**The density and volume per atom of crystals that contain sulfur**

For 14 crystals that contain sulfur, the density and volume per atom come from calculations with PBE+D4 in VASP 6.6.1. The table collects them. The calculations do not give the mean atomic mass. It is derived from the formula of each crystal.

```
crystal,structure,density (g/cm³),mean atomic mass (u),volume per atom (Å³)
Ta2S,P4/mmm,11.26,131.3,19.36
PbS,P1,7.58,119.6,26.20
PbS,rock salt,7.60,119.6,26.15
TaS,WC type,11.63,106.5,15.21
Cd2S,P3m1,5.70,85.6,24.96
WS2,P6_3/mmc,7.83,82.7,17.54
SnS,Pnma,5.26,75.4,23.78
CdS,wurtzite,4.76,72.2,25.21
Sr2SO,P4/mmm,4.06,55.8,22.84
MoS2,P-3m1,5.20,53.4,17.05
GeS,Pnma,4.34,52.3,20.02
K2S,antifluorite,1.81,36.8,33.72
MgS,rock salt,2.72,28.2,17.23
MgS,zinc blende,2.09,28.2,22.35
```

Crystals with a higher density mostly have a higher mean atomic mass as well. WS2 and PbS (P1) break the tendency. With 7.83 g/cm³, WS2 has a higher density than PbS (P1), which has 7.58 g/cm³. Yet the mean atomic mass of WS2, 82.7 u, is lower than that of PbS (P1), 119.6 u. PbS (P1) is less dense than WS2, although its atoms are heavier. They take up more room. The volume per atom is 26.20 Å³ for PbS (P1) and 17.54 Å³ for WS2. The density ranges from 1.81 g/cm³ for K2S to 11.63 g/cm³ for TaS.